**Electron affinity and minimum direct gap across films that contain silicon**

Here are 6 films that contain silicon with their electron affinity and minimum direct gap. The values come from vdW-DF-C09 calculations run in SIESTA. The atomic positions and cells were relaxed with PBEsol first, and the calculations here were run on those structures.

| crystal | crystal structure | film | electron affinity (eV) | minimum direct gap (eV) |
|---|---|---|---|---|
| Mg2Si2SO5(100) | – | 12 Å, S at the surface | 3.382 | 2.525 |
| MgSiO3(100) | – | 12 Å, O at the surface | 3.293 | 4.684 |
| SiGeO4(100) | P-42_1m | 8.6 Å | 5.605 | 2.786 |
| Mg2Si2SeO5(100) | – | 12 Å, Se at the surface | 3.325 | 0.835 |
| ZnSiBiAs(11-20) | R3m | 8.3 Å | 4.361 | 0.581 |
| Si3N4(0001) | P6_3/m | 4.4 Å | 4.689 | 1.293 |

In this set, knowing the electron affinity doesn't tell you much about the minimum direct gap. Split the table by whether the crystals contain magnesium: the 3 that do average 3.333 eV in electron affinity, the others 4.885 eV. SiGeO4(100) has the largest electron affinity in the table (5.605 eV), and MgSiO3(100) has the smallest electron affinity (3.293 eV).